Below are 6 films with (110) faces with their net spin moment per atom and density of states near the Fermi level, calculated with PBEsol using GPAW. The structures come from an earlier relaxation with PBE.

```
crystal,crystal structure,film,net moment per atom (μB),DOS within 0.2 eV of the Fermi level (states/eV per atom)
Al2CoRh(110),P4/mmm,6.2 Å,0.1,0.6
ZnFeNi2(110),–,"8 Å, Fe at the surface",1.0,0.7
Mn2RuSi(110),F-43m,4.1 Å,2.0,0.8
CoCu2(110),fluorite,3.9 Å,0.7,1.6
AlCoCu(110),half-Heusler,9.8 Å,0.3,1.0
FeCo(110),–,"10 Å, Fe at the surface",2.2,0.7
```

By density of states near the Fermi level, CoCu2(110) comes out on top with 1.6 states/eV per atom and Al2CoRh(110) at the bottom with 0.6 states/eV per atom. In this set, the density of states near the Fermi level and the net spin moment per atom seem to vary independently of each other.